Listed below are 6 films that contain phosphorus with their band gap and electron affinity. All values were computed with SCAN using GPAW 26.7.0. Crystal structures were relaxed beforehand with r2SCAN.

| crystal | crystal structure | film | band gap (eV) | electron affinity (eV) |
|---|---|---|---|---|
| Al2GaAsP2(11-20) | P3m1 | 7.8 Å | 1.579 | 4.2 |
| Cd2PCl(11-20) | P3m1 | 6.4 Å | 1.417 | 4.2 |
| AlGeP(11-20) | P3m1 | 9.8 Å | 0.548 | 4.7 |
| Al2SbP(110) | – | 9 Å, P at the surface | 1.032 | 4.2 |
| Al3AsPN(11-20) | P3m1 | 7.3 Å | 1.688 | 3.8 |
| Ga3As2P(010) | Imm2 | 17.8 Å | 1.159 | 4.0 |

The table shows a broad inverse relation between electron affinity and band gap: a larger electron affinity usually accompanies a smaller band gap. A deviation: Al2GaAsP2(11-20) has electron affinity 4.2 eV and band gap 1.579 eV, while Ga3As2P(010) has electron affinity 4.0 eV and band gap 1.159 eV. Although the electron affinity of Al2GaAsP2(11-20) is larger, its band gap is larger. Extremes of electron affinity: maximum 4.7 eV (AlGeP(11-20)), minimum 3.8 eV (Al3AsPN(11-20)). Within the table, the 3 crystals that contain arsenic show a mean electron affinity of 4.0 eV, compared with 4.4 eV for those that do not.